Using PET-OMat-S in UPET, we calculated the transverse speed of sound and volume per atom of 13 crystals of space group I4/m, and the results are collected in the table below. Unlike the other columns, the mean atomic mass was not calculated but simply read off the chemical formula.

```
crystal   mean atomic mass (u)  transverse speed of sound (km/s)  volume per atom (Å³)
In2Te5                  123.95                              1.60                36.887
Ag4TeSe5                 95.39                              1.67                22.419
Nb5S4                    65.86                              3.51                17.529
CoAu4                   169.36                              1.06                16.792
Ba2VBiO6                 63.06                              2.51                15.232
CrPt4                   166.46                              2.09                15.047
CrPd4                    95.54                              2.33                15.030
YSc4N5                   33.88                              5.53                12.201
Co4Rh                    67.73                              2.93                11.671
Sc4AlN5                  27.68                              5.92                11.001
CrNi4                    57.35                              3.43                10.792
Li4WO4                   30.62                              2.64                10.732
Ti4NbN5                  35.44                              5.05                 9.918
```

The mean atomic mass and the transverse speed of sound pull in opposite directions for most of these crystals, a higher mean atomic mass generally coming with a lower transverse speed of sound. The trend is not without exceptions. The mean atomic mass of Nb5S4 is higher than that of Li4WO4, 65.86 u compared with 30.62 u, but the transverse speed of sound of Nb5S4 is higher: 3.51 km/s against 2.64 km/s. Among the 3 crystals that contain nitrogen, the mean transverse speed of sound comes to 5.50 km/s, whereas the other crystals average 2.38 km/s.